### Data on outward shift of the neighbours, maximum shift of a host atom, maximum atomic spin moment and density of states near the Fermi level for point defects in crystals that contain chromium

Using VASP 6.6.1 at the PBE level, we calculated the outward shift of the neighbours, maximum shift of a host atom, maximum atomic spin moment and density of states near the Fermi level of 9 point defects in crystals that contain chromium. The table summarizes the results.

```
crystal   crystal structure                                               defect  mean outward shift of neighbours (Å)  max. shift of a host atom (Å)  max. spin moment of an atom (μB)  DOS within 0.4 eV of the Fermi level (states/eV per atom)
TiCrCo4               F-43m                  Co-on-Ti antisite, cell of 24 atoms                                -0.033                            0.1                             2.581                                                      1.499
Ti4Cr2CN              P-3m1                          C vacancy, cell of 31 atoms                                 0.069                            0.1                             2.213                                                      0.856
NbCrC2                 R-3m                          C vacancy, cell of 27 atoms                                 0.147                            0.2                             1.778                                                      0.572
CrPdO2                 R-3m                         Pd vacancy, cell of 27 atoms                                 0.088                            0.1                             2.742                                                      0.467
ZrTiCrN3               P3m1  N vacancy (next to 3 Ti and 3 Zr), cell of 23 atoms                                 0.052                            0.1                             2.348                                                      0.415
CrO2               P4_2/mnm                         Cr vacancy, cell of 23 atoms                                 0.177                            0.2                             1.912                                                      0.372
ZrHfCrN3               P3m1                  Cr-on-Zr antisite, cell of 24 atoms                                -0.071                            0.1                             2.591                                                      0.371
CrSi2                I4/mmm                  Cr-on-Si antisite, cell of 27 atoms                                 0.008                            0.0                             2.058                                                      0.324
NaCrN2                I-42d                  Na-on-Cr antisite, cell of 32 atoms                                 0.456                            0.5                             0.687                                                      0.247
```

Crystals with a larger maximum atomic spin moment tend to have a smaller outward shift of the neighbours. Compared with the Cr-on-Si antisite in CrSi2, the Pd vacancy in CrPdO2 has a larger maximum atomic spin moment, 2.742 μB against 2.058 μB, and nevertheless a larger outward shift of the neighbours, 0.088 Å against 0.008 Å. The largest maximum atomic spin moment belongs to the Pd vacancy in CrPdO2 (2.742 μB), the smallest to the Na-on-Cr antisite in NaCrN2 (0.687 μB).